For 19 crystals that contain aluminium, we calculated the minimum direct gap, formation energy and mean nearest-neighbour distance with SCAN, using VASP. The results are collected in the table below.

```
crystal             minimum direct gap (eV)  formation energy (eV/atom)  mean nearest-neighbour distance (Å)
LuAl3O6 (R3)                          5.955                      -3.460                               1.8932
YAl3O6 (R3)                           5.883                      -3.477                               1.8997
LuTa2AlO8 (P2)                        4.423                      -3.346                               1.9255
La2YAlO6 (P3m1)                       3.379                      -3.408                               2.1890
ZrAl2PbO6 (P4/mmm)                    3.070                      -2.865                               1.9820
CaZrAl2O6 (P4/mmm)                    2.850                      -3.326                               1.9641
LaAl2BiO6 (P-3m1)                     2.813                      -2.744                               1.9576
BaAl2Te4 (I422)                       2.099                      -1.011                               2.7765
Al2AsP (Pmn2_1)                       2.018                      -0.663                               2.3878
AlGaInP3 (Imm2)                       1.823                      -0.495                               2.4000
AlInAsP (Pmn2_1)                      1.701                      -0.485                               2.4255
SrAlGeH (P3m1)                        1.486                      -0.602                               2.1165
SrAlSnH (P3m1)                        1.402                      -0.536                               2.1855
AlGa2In3P6 (P31m)                     1.351                      -0.399                               2.4109
Al3Sb2As (I-4m2)                      1.212                      -0.307                               2.5806
CaTiAl2O6 (P4/mmm)                    1.003                      -2.978                               1.9436
SrTiAl2O6 (P4/mmm)                    0.987                      -2.981                               1.9569
Y2Sc5AlN8 (C222)                      0.573                      -1.945                               2.2319
AlGa2In3As6 (P31m)                    0.242                      -0.347                               2.5040
```

- Crystals with a larger mean nearest-neighbour distance tend to have a higher formation energy as well, although the trend is not strict.
- Compared with LaAl2BiO6, La2YAlO6 has a larger mean nearest-neighbour distance (2.1890 Å versus 1.9576 Å) but a formation energy that is lower (-3.408 eV/atom versus -2.744 eV/atom), contrary to the general tendency.
- Among these crystals, BaAl2Te4 has the largest mean nearest-neighbour distance, 2.7765 Å, and LuAl3O6 the smallest, 1.8932 Å.
- For La2YAlO6 and SrAlSnH, the mean nearest-neighbour distance is nearly the same, 2.1890 Å and 2.1855 Å, whereas the formation energy differs clearly, -3.408 eV/atom compared with -0.536 eV/atom.